**Crystals of two elements: elastic constant C33 and density**

Here we collect 9 crystals of two elements together with their elastic constant C33 and density. Every value was calculated with PET-OMat-S, using UPET.

```
crystal         C33 (GPa)  density (g/cm³)
Ru4Mo3 (R-3m)      485.42           11.205
WSi2 (P6_422)      368.92            9.753
AlN (wurtzite)     363.30            3.201
Co2As (P4/nmm)     356.99            8.650
CrSi2 (P6_422)     353.26            5.042
Co7Ir (P-6m2)      338.29           10.906
Ga3W2 (P4/m)       190.01           12.262
ZrH2 (I4/mmm)      138.07            5.639
Al7Cd (P4/mmm)     100.56            3.594
```

The density ranges from 3.201 g/cm³ for AlN up to 12.262 g/cm³ for Ga3W2. If we sort the crystals by elastic constant C33, their density follows no clear pattern. With elastic constants C33 of 368.92 GPa and 363.30 GPa, WSi2 and AlN are almost alike in this respect, yet the density is 9.753 g/cm³ for the one and 3.201 g/cm³ for the other.